Table of volume per atom, Young's modulus, lattice parameter b and heat capacity at 300 K for crystals of space group Cmcm that contain oxygen

Below are volume per atom, Young's modulus, lattice parameter b and heat capacity at 300 K for 6 crystals of space group Cmcm that contain oxygen. Every value comes from PBEsol calculations done in Quantum ESPRESSO.

| crystal | volume per atom (Å³) | Young's modulus (GPa) | b (Å) | isobaric heat capacity at 300 K (J/(K·mol of atoms)) |
|---|---|---|---|---|
| MgSO4 | 11.1 | 123.20 | 7.9271 | 16 |
| VAlO4 | 10.8 | 174.57 | 8.0685 | 17 |
| VGaO4 | 11.5 | 147.49 | 8.1996 | 18 |
| CdSO4 | 13.2 | 71.27 | 8.2787 | 17 |
| ScVO4 | 12.9 | 120.26 | 8.4204 | 18 |
| VInO4 | 13.5 | 107.76 | 8.5242 | 19 |

At the top of the range sits VAlO4, with a Young's modulus of 174.57 GPa. CdSO4 is at the bottom with 71.27 GPa. As a rule, though with exceptions, the volume per atom is smaller in crystals whose Young's modulus is higher. Compared with MgSO4, VGaO4 has a higher Young's modulus, 147.49 GPa against 123.20 GPa, and nevertheless a larger volume per atom, 11.5 Å³ against 11.1 Å³. For VAlO4 174.57 GPa, VGaO4 147.49 GPa, VInO4 107.76 GPa, where only one element changes down a group, the Young's modulus falls steadily.